Table: bulk modulus, density of states at the Fermi level and mean nearest-neighbour distance for crystals of space group R-3m

For 7 crystals of space group R-3m we calculated the bulk modulus, density of states at the Fermi level and mean nearest-neighbour distance with PBE, using the unnamed plane-wave code. The results are collected in the table below. Unlike the other columns, the mean atomic mass needs no calculation. The formula gives it.

```
crystal  bulk modulus (GPa)  mean atomic mass (u)  DOS at the Fermi level (states/eV per atom)  mean nearest-neighbour distance (Å)
CoCuSi4                 135                    39                                        0.276                                 2.33
ScNbC2                  225                    40                                        0.157                                 2.25
InAg3O2                  42                    78                                        0.081                                 2.14
GeSn                     42                    96                                        0.177                                 2.66
MgPb                     37                   116                                        0.315                                 3.20
InPb                     38                   161                                        0.467                                 3.47
TlPb                     34                   206                                        0.480                                 3.54
```

The mean nearest-neighbour distance and the density of states at the Fermi level tend to rise together in this table. A crystal with a larger mean nearest-neighbour distance will most often have a higher density of states at the Fermi level. A few may break the pattern. Not every pair follows the trend. For GeSn the mean nearest-neighbour distance is 2.66 Å and the density of states at the Fermi level is 0.177 states/eV per atom. For CoCuSi4 they are 2.33 Å and 0.276 states/eV per atom. So GeSn has the larger mean nearest-neighbour distance, but its density of states at the Fermi level is lower.

Compare two groups. Group one: the 3 crystals that contain lead, with a mean density of states at the Fermi level of 0.421 states/eV per atom. Group two: the rest, with 0.173 states/eV per atom. For TlPb the density of states at the Fermi level is 0.480 states/eV per atom. No crystal in the table goes above that. For InAg3O2 it is 0.081 states/eV per atom, and none goes below.